Calculations with LDA in VASP give the minimum direct gap and lattice parameter a of the 17 crystals of space group P3m1 that contain sulfur listed here.

\begin{tabular}{lrr}
\hline
crystal & minimum direct gap (eV) & a (Å) \\
\hline
Zn6SeS5 & 1.62 & 3.780 \\
MgZn2S3 & 2.29 & 3.812 \\
In2SeS & 0.42 & 3.899 \\
W2TeS3 & 1.16 & 3.212 \\
HfSnSe2S2 & 1.10 & 3.666 \\
Zn4SeS3 & 1.59 & 3.795 \\
ScGe2SbS5 & 0.72 & 3.745 \\
GeSnS4 & 0.73 & 3.518 \\
Sn5Se2S8 & 1.08 & 3.672 \\
Zn5HgS6 & 0.89 & 3.797 \\
Ga2SeS & 1.15 & 3.630 \\
Mo2TeS3 & 1.07 & 3.209 \\
Al2SeS & 2.28 & 3.613 \\
MgCdSeS & 1.60 & 4.131 \\
Ga4Se3S & 0.92 & 3.676 \\
Mg2TeS & 1.42 & 4.239 \\
MgZn5S6 & 2.24 & 3.776 \\
\hline
\end{tabular}

There is no obvious connection here between the minimum direct gap and the lattice parameter a. Of the crystals listed, 4 contain magnesium. Their mean minimum direct gap is 1.89 eV, while that of the others is 1.13 eV.

Of the crystals in the table, MgZn2S3 has the largest minimum direct gap at 2.29 eV, and In2SeS has the smallest, at 0.42 eV. A steady fall in minimum direct gap is seen in Al2SeS 2.28 eV, Ga2SeS 1.15 eV, In2SeS 0.42 eV, where one element moves down its group and the rest stays unchanged.